Crystals that contain silicon, calculated mean nearest-neighbour distance and maximum zone-centre phonon frequency without LO shift

The table below lists the mean nearest-neighbour distance and maximum zone-centre phonon frequency without LO shift of 14 crystals that contain silicon, calculated at the r2SCAN level with VASP 6.6.1. Unlike the other columns, the mean atomic mass is fixed by the formula and not calculated.

```
crystal             mean nearest-neighbour distance (Å)  mean atomic mass (u)  max. phonon at Γ, no LO shift (cm⁻¹)
Ta3Si (Pm-3n)                                     2.628                   143                                   262
TaSi2B (P3m1)                                     2.279                    62                                   507
SiC (P-3m1)                                       1.824                    20                                   928
Ir3Si (Cu3Au type)                                2.693                   151                                   210
MgSiN2 (R3m)                                      1.779                    20                                  1064
Si7Sn (R3)                                        2.371                    39                                   472
ZrSiGe2 (P-4m2)                                   2.490                    66                                   329
PdSi2 (fluorite)                                  2.499                    54                                   264
CeRu2Si2 (I4/mmm)                                 2.541                    80                                   393
TaSi2 (Fddd)                                      2.530                    79                                   439
Ru2SiAs (Heusler)                                 2.593                    76                                   262
Pd3PtSi8 (Pm-3m)                                  2.497                    62                                   377
CoNiSi4 (P4/mmm)                                  2.300                    38                                   437
Au3Si (Fm-3m)                                     2.820                   155                                   113
```

At the top of the range for maximum zone-centre phonon frequency without LO shift is MgSiN2, with 1064 cm⁻¹. At the bottom is Au3Si, with 113 cm⁻¹. Broadly, maximum zone-centre phonon frequency without LO shift and mean nearest-neighbour distance move in opposite directions: where the maximum zone-centre phonon frequency without LO shift is higher, the mean nearest-neighbour distance is usually smaller. TaSi2 and ZrSiGe2 are an exception: the maximum zone-centre phonon frequency without LO shift of TaSi2 is higher (439 cm⁻¹ against 329 cm⁻¹), but its mean nearest-neighbour distance of 2.530 Å is larger than that of ZrSiGe2 (2.490 Å).